For 9 crystals of the NiAs type, we calculated the bulk modulus and Debye temperature. The calculations used PBEsol and were carried out in Quantum ESPRESSO 7.5.

```
crystal	bulk modulus (GPa)	elastic Debye temperature (K)
AlN	251	1100.13
SiC	258	1078.86
TiN	296	840.57
TaN	366	581.12
NbSe	165	408.89
MgSe	65	350.75
CoBi	123	278.23
LiBr	29	265.55
RhTe	146	251.98
```

The Debye temperature is highest for AlN (1100.13 K) and lowest for RhTe (251.98 K). Look down the table, and a pattern appears. A higher bulk modulus generally goes with a higher Debye temperature.

TaN and AlN break the pattern. The bulk modulus of TaN, 366 GPa, is higher than the 251 GPa of AlN. Even so, its Debye temperature is lower: 581.12 K against 1100.13 K. The 3 crystals that contain nitrogen have a mean Debye temperature of 840.61 K. The others average 439.04 K.